## Sodium-doped crystals that contain oxygen compared by distance to the site's neighbours, change in volume per atom and gap between filled and empty levels

Below are the distance to the site's neighbours, change in volume per atom and gap between filled and empty levels of 12 sodium-doped crystals that contain oxygen. All values come from r2SCAN calculations run in VASP 6.6.1.

```
crystal    crystal structure                      defect  mean distance to neighbours (Å)  change in volume (%)  gap between filled and empty levels (eV)
KNO3                     R3m  Na-doped, cell of 35 atoms                             2.67                −3.021                                      3.46
K3NbO8                 I-42m  Na-doped, cell of 48 atoms                             2.68                −1.743                                      3.31
Ag3SO4F                P-43m  Na-doped, cell of 36 atoms                             2.38                −0.792                                      1.28
K2CaC2O6                R-3m  Na-doped, cell of 44 atoms                             2.90                −0.734                                      5.00
Ba2ZrHfO6             P4/mmm  Na-doped, cell of 30 atoms                             3.00                −0.627                                      0.00
KBrO3                    R3m  Na-doped, cell of 35 atoms                             2.88                −0.580                                      4.04
KLaTi2O6              P4/mmm  Na-doped, cell of 40 atoms                             2.81                −0.561                                      2.31
ZnO                 wurtzite  Na-doped, cell of 36 atoms                             2.19                 0.928                                      0.00
MgO                rock salt  Na-doped, cell of 32 atoms                             2.21                 1.597                                      0.00
Si2N2O                Cmc2_1  Na-doped, cell of 30 atoms                             2.33                 1.615                                      0.33
HfSiO4              I4_1/amd  Na-doped, cell of 36 atoms                             2.35                 2.268                                      0.00
ZrO2                P4_2/nmc  Na-doped, cell of 24 atoms                             2.38                 2.278                                      0.00
```

For the change in volume per atom, the range runs from −3.021 % for Na-doped KNO3 up to 2.278 % for Na-doped ZrO2. As a rule of thumb for this table, the larger the gap between filled and empty levels, the smaller the change in volume per atom, although the trend is not strict. The trend does not hold for Na-doped KBrO3 and Na-doped Ag3SO4F. The gap between filled and empty levels is 4.04 eV for Na-doped KBrO3 and 1.28 eV for Na-doped Ag3SO4F, while the change in volume per atom is −0.580 % for Na-doped KBrO3, which is larger than the −0.792 % of Na-doped Ag3SO4F.